Table of formation energy and volume per atom for crystals that contain rubidium

Table below has 12 crystals that contain rubidium. Columns: formation energy and volume per atom. All values calculated with PBE in VASP.

| crystal | structure | formation energy (eV/atom) | volume per atom (Å³) |
|---|---|---|---|
| Rb2GeF6 | Fm-3m | -2.75 | 18.5 |
| RbNiF3 | cubic perovskite | -2.18 | 14.0 |
| RbHf2AlS4O2 | Cmmm | -1.76 | 20.9 |
| Rb4SnO4 | P-1 | -1.48 | 23.7 |
| RbNaH2O2 | Pm | -1.27 | 17.2 |
| RbGeBr3 | cubic perovskite | -1.16 | 34.5 |
| Rb2As3 | Fmmm | -0.42 | 37.3 |
| RbCd2AsTe | I-4m2 | -0.35 | 38.6 |
| RbCd4As3 | P4/mmm | -0.24 | 28.0 |
| Rb7MnP4 | Pmn2_1 | -0.21 | 34.8 |
| Rb2Pb2H5Br | P4/mmm | -0.16 | 24.5 |
| Rb5Ag3 | P3m1 | 0.09 | 59.5 |

Crystals with a larger volume per atom mostly have a higher formation energy too. Not without exceptions. One case that does not fit: Rb2As3 against Rb2Pb2H5Br. The volume per atom of Rb2As3 is larger (37.3 Å³ against 24.5 Å³). Its formation energy is lower (-0.42 eV/atom against -0.16 eV/atom).

RbHf2AlS4O2 also goes against the trend when compared with RbNaH2O2. Its volume per atom is larger (20.9 Å³ vs. 17.2 Å³). Yet its formation energy is lower (-1.76 eV/atom vs. -1.27 eV/atom). The 3 crystals that contain oxygen average 20.6 Å³ in volume per atom. The others average 32.2 Å³. Rb5Ag3 has the largest volume per atom in the table, 59.5 Å³. RbNiF3 has the smallest, 14.0 Å³.

Volumes from PBE tend to be slightly larger than measured ones. So densities come out slightly too low.